### Values of density of states near the Fermi level, change in volume per atom and distance to the site's neighbours for point defects in crystals that contain yttrium

In the following table, 12 point defects in crystals that contain yttrium are compared by their density of states near the Fermi level, change in volume per atom and distance to the site's neighbours, as calculated with PBEsol in GPAW.

```
crystal  crystal structure                                            defect  DOS within 0.4 eV of the Fermi level (states/eV per atom)  change in volume (%)  mean distance to neighbours (Å)
YB2C2               P4/mbm                         S-doped, cell of 40 atoms                                                        0.2                 2.326                             1.76
YSc2N3                Fmmm  10% Zr, −2.25% biaxial strain in the (110) plane                                                        0.1                -0.004                             2.24
YSc5N6               P-3m1                                           16.7% O                                                        0.1                -0.510                             2.29
YSi2                P6/mmm                                          12.5% Ge                                                        0.5                 1.417                             2.43
Y2MgGe2             P4/mbm                                            25% Si                                                        0.3                -0.745                             2.46
YC2                 I4/mmm                        Zr-doped, cell of 24 atoms                                                        0.3                -2.534                             2.50
YAlIr                 Imma                                            25% Zn                                                        0.6                -0.668                             2.66
Y2AsBr3             P4/mmm                        Se-doped, cell of 24 atoms                                                        0.2                -0.080                             2.90
YAl3            Cu3Au type                                          12.5% Ca                                                        0.3                 0.346                             2.99
YCo2           cubic Laves                                            25% Sr                                                        1.2                 2.828                             3.02
LiYZrHf               P3m1                                            25% Ta                                                        1.1                -1.982                             3.12
Y5Si3             P6_3/mcm                                          16.7% Bi                                                        0.7                 2.755                             3.26
```

With almost equal distance to the site's neighbours values of 2.99 Å and 3.02 Å, YAl3 with 12.5% Ca and YCo2 with 25% Sr nevertheless show distinctly different density of states near the Fermi level values, 0.3 states/eV per atom and 1.2 states/eV per atom. In most cases, a crystal with a larger distance to the site's neighbours than another also has the higher density of states near the Fermi level of the two. Compared with YSi2 with 12.5% Ge, Se-doped Y2AsBr3 has a larger distance to the site's neighbours (2.90 Å versus 2.43 Å) but a lower density of states near the Fermi level (0.2 states/eV per atom versus 0.5 states/eV per atom), contrary to the general pattern.